Elastic constant C44 and Young's modulus across crystals of space group P3m1

Below are calculated values of the elastic constant C44 and Young's modulus for 11 crystals of space group P3m1. The method throughout was SevenNet-l3i5, run in SevenNet 0.13.0.

```
crystal    C44 (GPa)  Young's modulus (GPa)
Si7SnC8        99.34                 292.35
ZrHfVN3       113.31                 249.06
HfTiVN3       115.07                 234.54
Co2NiRh        66.00                 208.19
ZrWC           77.88                 195.48
Ti2NbP2C      102.63                 182.46
AlGaIn2N4      57.04                 173.44
Al2InAsP2      27.27                  83.35
ZnCuS2         16.54                  52.80
Mg4TeSeS2      15.97                  46.71
ZnCuTe2         8.15                  26.08
```

Of the crystals listed, Si7SnC8 has the highest Young's modulus, at 292.35 GPa, whilst ZnCuTe2 has the lowest, at 26.08 GPa. Young's modulus and elastic constant C44 broadly go together here: a higher Young's modulus usually comes with a higher elastic constant C44. It does not hold for Si7SnC8 against HfTiVN3: Young's modulus 292.35 GPa against 234.54 GPa, but elastic constant C44 99.34 GPa against 115.07 GPa, so the elastic constant C44 of Si7SnC8 is lower. The 3 crystals that contain carbon have a mean Young's modulus of 223.43 GPa, against 134.27 GPa for the others.